For 15 crystals of space group C2/m that contain oxygen, the minimum direct gap and formation energy were calculated with PBEsol using VASP, and the results are collected in the table below.

```
crystal	minimum direct gap (eV)	formation energy (eV/atom)
LiAu7O4	0.4	-0.1641
GaInCu2O4	0.7	-1.2729
NaCu7O4	0.9	-0.5299
In2O3	0.9	-1.5973
Li4MgGeO4	1.1	-1.7234
AlGa2Ag3O6	1.1	-1.5684
SrW2O6	1.3	-2.4422
LaInAu2O4	1.4	-1.5747
Ba2LaVO6	1.6	-2.9274
Ce3ZrO8	2.0	-3.5213
NaLa3Au2O6	2.8	-2.3858
LaCO	2.9	-1.9321
Li2GaInO4	3.0	-1.9182
Mg4ZrSiO8	3.2	-2.8915
LuY5Ta2O14	3.5	-3.4848
```

Of the crystals listed, LuY5Ta2O14 has the largest minimum direct gap (3.5 eV) and LiAu7O4 the smallest (0.4 eV). Sorting the table by formation energy shows the minimum direct gap generally decreasing, with some exceptions.

For Li2GaInO4 and Ba2LaVO6 the pattern is reversed: Li2GaInO4 has the higher formation energy (-1.9182 eV/atom vs -2.9274 eV/atom) but the larger minimum direct gap (3.0 eV vs 1.6 eV). Although the formation energy of Ce3ZrO8 (-3.5213 eV/atom) is close to that of LuY5Ta2O14 (-3.4848 eV/atom), their minimum direct gap differs markedly: 2.0 eV against 3.5 eV.